We calculate the density of states near the Fermi level, Fermi velocity, elastic constant C12 and density of 9 crystals of two elements with r2SCAN in VASP, and the table below gives the results.

| crystal | structure | DOS within 0.2 eV of the Fermi level (states/eV per atom) | mean Fermi velocity (×10⁵ m/s) | C12 (GPa) | density (g/cm³) |
|---|---|---|---|---|---|
| HfIr3 | Cu3Au type | 0.644 | 5.09 | 229.8 | 20.47 |
| AuSn | P4/mmm | 0.425 | 12.28 | 81.6 | 12.00 |
| HfCo3 | Cu3Au type | 0.965 | 2.60 | 212.8 | 11.68 |
| In2Au | antifluorite | 0.335 | 11.89 | 57.1 | 9.98 |
| VMo | CsCl type | 0.687 | 6.59 | 160.2 | 8.51 |
| CuO | rock salt | 0.720 | 4.72 | 187.4 | 7.17 |
| NbS | I4_1md | 0.544 | 4.73 | 135.4 | 6.66 |
| SnSe | P4_2/mmc | 0.572 | 5.49 | 17.9 | 5.43 |
| MnAl2 | fluorite | 0.425 | 7.47 | 63.1 | 3.43 |

We see density of states near the Fermi level and elastic constant C12 move together in most rows: a crystal with a higher density of states near the Fermi level usually has a higher elastic constant C12. SnSe and AuSn go against this tendency: SnSe has the higher density of states near the Fermi level (0.572 states/eV per atom against 0.425 states/eV per atom), yet its elastic constant C12 is lower, 17.9 GPa against 81.6 GPa. Likewise, CuO shows the higher density of states near the Fermi level (0.720 states/eV per atom, compared with 0.644 states/eV per atom for HfIr3), while its elastic constant C12 is lower: 187.4 GPa against 229.8 GPa for HfIr3. SnSe gives the lowest elastic constant C12 we find in this table, 17.9 GPa, while HfIr3 gives the highest elastic constant C12, 229.8 GPa.